### Crystals of three elements and their calculated volume per atom and density

For 9 crystals of three elements, the table gives the volume per atom and density as obtained from MACE-MPA-0 calculations carried out with MACE 0.3.16. Unlike the other columns, the mean atomic mass needs no calculation. It is fixed by the formula alone.

| crystal | structure | mean atomic mass (u) | volume per atom (Å³) | density (g/cm³) |
|---|---|---|---|---|
| Al7InN8 | P4/mmm | 26.0 | 9.092 | 4.75 |
| Ti3SnO8 | R-3 | 32.5 | 10.248 | 5.27 |
| TiVO4 | Pnc2 | 27.1 | 10.466 | 4.30 |
| LiCo6P4 | P-6m2 | 44.0 | 11.156 | 6.56 |
| Fe3Mo3N | Fd-3m | 67.1 | 12.006 | 9.27 |
| MnSO4 | Cmcm | 25.2 | 12.921 | 3.23 |
| LiIrF6 | R-3 | 39.1 | 14.424 | 4.51 |
| AlCuIr | Imma | 94.2 | 14.490 | 10.80 |
| Ba4As2O | I4/mmm | 102.2 | 33.730 | 5.03 |

The largest volume per atom in the table belongs to Ba4As2O (33.730 Å³), the smallest to Al7InN8 (9.092 Å³). As a rule, though not always, a crystal with a higher mean atomic mass also has a larger volume per atom. Ti3SnO8 and MnSO4 show that the rule can fail. The mean atomic mass is higher for Ti3SnO8 (32.5 u) than for MnSO4 (25.2 u), whereas the volume per atom is smaller for Ti3SnO8 (10.248 Å³) than for MnSO4 (12.921 Å³). One more exception involves Fe3Mo3N and LiIrF6. If we compare the two, the mean atomic mass of Fe3Mo3N is higher, 67.1 u against 39.1 u. Its volume per atom, however, is smaller: 12.006 Å³ for Fe3Mo3N and 14.424 Å³ for LiIrF6.